The table below lists the longitudinal speed of sound and bulk modulus of 7 crystals of three elements, as calculated with PBE in Quantum ESPRESSO 7.5.

| crystal | longitudinal speed of sound (km/s) | bulk modulus (GPa) |
|---|---|---|
| Hg4TeSe3 (P-43m) | 2.8 | 40.0 |
| CsCaCl3 (cubic perovskite) | 3.8 | 24.1 |
| MgZn3Se4 (Pmm2) | 4.3 | 53.9 |
| Ca2TeSe (P4/mmm) | 4.4 | 41.6 |
| ZrCoAs (half-Heusler) | 5.9 | 152.4 |
| ScIn3N4 (Pm-3m) | 6.4 | 164.9 |
| ZrSiC2 (P6_3mc) | 7.1 | 156.7 |

As a rule, though not always, the crystals whose longitudinal speed of sound is higher are also those whose bulk modulus is higher. Compare CsCaCl3 with Hg4TeSe3. The longitudinal speed of sound of CsCaCl3 is 3.8 km/s, that of Hg4TeSe3 2.8 km/s, and yet the bulk modulus of CsCaCl3 (24.1 GPa) is lower than that of Hg4TeSe3 (40.0 GPa).